## Crystals that contain barium: minimum direct gaps

We calculated the minimum direct gaps of 8 crystals that contain barium. The method was PBE, and the runs were done in Elk 10.4.9. One point on the geometry. The structures come from an earlier relaxation with PBEsol. The mean atomic mass is not a calculated result. It follows directly from the formula.

```
crystal           structure  mean atomic mass (u)  minimum direct gap (eV)
BaSrF4               P4/nmm                    50                     6.96
BaSrZr2O6            P4/mmm                    50                     3.55
BaZrO3     cubic perovskite                    55                     3.43
BaS               rock salt                    85                     2.26
BaSrIN                  R3m                    91                     1.56
BaSrBrN                 R3m                    80                     1.56
BaSrNCl                 R3m                    69                     1.53
Ba2BrN                 R-3m                    92                     1.04
```

BaSrF4 has the largest minimum direct gap here, 6.96 eV. Ba2BrN has the smallest, 1.04 eV. Put the minimum direct gap next to the mean atomic mass. Where the minimum direct gap is larger, the mean atomic mass is mostly lower.

Not every pair follows this. For BaS, the minimum direct gap is 2.26 eV, above the 1.53 eV of BaSrNCl. But the mean atomic mass of BaS is 85 u, which is higher than the 69 u of BaSrNCl. The minimum direct gap of BaSrIN is 1.56 eV. That of BaSrNCl is 1.53 eV, nearly the same. But their mean atomic mass values, 91 u and 69 u, are clearly apart.